Listed below are 19 films that contain gold with their work function and surface energy. All values were computed with PBEsol using GPAW 26.7.0.

| crystal | crystal structure | film | work function (eV) | surface energy (J/m²) |
|---|---|---|---|---|
| Hf2Au(001) | I4/mmm | 5.8 Å | 4.03 | 2.886 |
| Zr2Hf2CuAu(100) | C2/m | 5.6 Å | 3.88 | 2.513 |
| Ti2CoAuGe2(100) | Pmn2_1 | 7.6 Å | 4.60 | 1.714 |
| AuPd2(001) | Cmcm | 4.0 Å | 5.33 | 1.694 |
| YAuGe(11-20) | P6_3mc | 6.6 Å | 4.22 | 1.461 |
| Cu5Au2(100) | C2/m | 4.4 Å | 4.96 | 1.458 |
| CuAu(110) | P4/mmm | 10.0 Å | 4.92 | 1.439 |
| Ag5Au4(110) | I4/mmm | 12.2 Å | 4.82 | 1.111 |
| CuAu3(111) | Cu3Au type | 9.2 Å | 5.11 | 1.082 |
| CrAu3(111) | Cu3Au type | 4.7 Å | 5.07 | 1.042 |
| CuAu3Sn4(100) | C2/m | 5.4 Å | 4.57 | 0.999 |
| Cd2Au3(001) | C2/m | 14.2 Å | 4.47 | 0.959 |
| CeAuSb2(100) | P4/nmm | 4.4 Å | 4.09 | 0.948 |
| CdAu(11-20) | R-3m | 9.0 Å | 4.18 | 0.887 |
| CuAuSb(010) | Pmm2 | 10.5 Å | 4.81 | 0.719 |
| AuSn(11-20) | NiAs type | 4.3 Å | 4.11 | 0.677 |
| AuSnBi(11-20) | P3m1 | 6.3 Å | 4.33 | 0.637 |
| AuSn3(110) | P4/mmm | 4.2 Å | 4.69 | 0.590 |
| InAuSn2(110) | P4/mmm | 4.8 Å | 4.27 | 0.503 |

No crystal in the table exceeds Hf2Au(001) in surface energy (2.886 J/m²), and none falls below InAuSn2(110) (0.503 J/m²). The surface energy does not follow the work function in any consistent way here. Mean surface energy: 0.681 J/m² for the 5 crystals that contain tin, 1.422 J/m² for the rest. The work function of YAuGe(11-20), 4.22 eV, is close to that of InAuSn2(110), 4.27 eV. Their surface energy differs markedly, 1.461 J/m² against 0.503 J/m².